Reflectance at 589 nm, Poisson's ratio, extinction coefficient at 589 nm and refractive index at 193 nm for a set of crystals of space group I-42d that contain phosphorus

The table lists reflectance at 589 nm, Poisson's ratio, extinction coefficient at 589 nm and refractive index at 193 nm for 6 crystals of space group I-42d that contain phosphorus, calculated with PBEsol in VASP 6.6.1.

| crystal | reflectance at 589 nm (%) | Poisson's ratio | extinction coefficient at 589 nm | refractive index at 193 nm |
|---|---|---|---|---|
| CuGeP2 | 25.50 | 0.4050 | 1.0 | 1.51 |
| MgGeP2 | 40.24 | 0.3078 | 0.4 | 1.50 |
| MgPbP2 | 35.73 | 0.3185 | 1.5 | 1.36 |
| CdGeP2 | 43.94 | 0.2845 | 1.6 | 1.39 |
| MgSiP2 | 32.77 | 0.3148 | 0.0 | 1.47 |
| ZnSnP2 | 43.63 | 0.2648 | 1.4 | 1.26 |

The highest Poisson's ratio in the table belongs to CuGeP2 (0.4050), the lowest to ZnSnP2 (0.2648). Crystals with a higher Poisson's ratio tend to have a lower reflectance at 589 nm. MgPbP2 and MgSiP2 do not follow this tendency. MgPbP2 has the higher Poisson's ratio (0.3185 against 0.3148), but its reflectance at 589 nm is higher (35.73 % against 32.77 %).